### Results for crystals that contain hafnium: minimum direct gaps

The following table gives 9 crystals that contain hafnium together with their minimum direct gaps, as obtained from WC calculations run in GPAW. Keep in mind that a different method, r2SCAN, was used to relax the crystal structures before these calculations were done. The mean atomic mass in the table is not a calculated result. It follows directly from the chemical formula.

| crystal | structure | minimum direct gap (eV) | mean atomic mass (u) |
|---|---|---|---|
| Ba2ZrHfO6 | Fm-3m | 3.28 | 64.0 |
| HfTiPb2O6 | I4mm | 2.67 | 73.7 |
| MgHfIn2O6 | P-3m1 | 1.43 | 52.8 |
| Hf2SiPbO8 | Pm | 1.49 | 60.0 |
| Ba2HfTiO6 | Fm-3m | 2.39 | 59.7 |
| ZrHf2TiO8 | Cmmm | 2.59 | 52.0 |
| NaSrHfNbO6 | F-43m | 2.48 | 47.8 |
| Hf3GeO8 | Pmmm | 1.53 | 61.3 |
| HfTiGe2O6 | I4mm | 2.68 | 46.8 |

At one end of the range is Ba2ZrHfO6, whose minimum direct gap is largest in the table at 3.28 eV, and at the other end is MgHfIn2O6, whose minimum direct gap is smallest, at 1.43 eV. The minimum direct gap and the mean atomic mass seem to vary independently in this set of crystals, with no clear pattern linking them.

A word of caution: calculations like these say nothing about whether every crystal here can be made, and some of them are known only on paper.